**Computed defect formation energy and maximum atomic spin moment of point defects in crystals that contain silicon**

For 8 point defects in crystals that contain silicon, we calculated the defect formation energy and maximum atomic spin moment with PBEsol, using GPAW 26.7.0. The results are collected in the table.

| crystal | crystal structure | defect | defect formation energy (eV) | max. spin moment of an atom (μB) |
|---|---|---|---|---|
| MnNi2Si | Heusler | Si-on-Ni antisite, cell of 32 atoms | 1.339 | 3.1 |
| CdMoSiO6 | P312 | O vacancy, cell of 26 atoms | 3.786 | 0.7 |
| TiSiO4 | F-43m | Ti vacancy, cell of 23 atoms | 17.199 | 0.5 |
| Si3Ge3N8 | Pm | Ge vacancy (site 1 of 3), cell of 27 atoms | 9.238 | 0.4 |
| VNiSi | half-Heusler | V vacancy, cell of 23 atoms | 0.335 | 0.2 |
| SiO2 | P3_121 | Cu interstitial, cell of 28 atoms | 4.420 | 0.2 |
| Si2P2S | Cmc2_1 | P vacancy, cell of 29 atoms | 2.404 | 0.2 |
| ZnCdSiO4 | I2_12_12_1 | Cd vacancy, cell of 27 atoms | 5.495 | 0.1 |

Of all crystals in the table, the Si-on-Ni antisite in MnNi2Si has the largest maximum atomic spin moment (3.1 μB), and the Cd vacancy in ZnCdSiO4 has the smallest maximum atomic spin moment (0.1 μB). The defect formation energy and the maximum atomic spin moment vary here without any evident relation to each other. In these calculations the defects are neutral, and the energies assume that atoms are exchanged with the pure elements.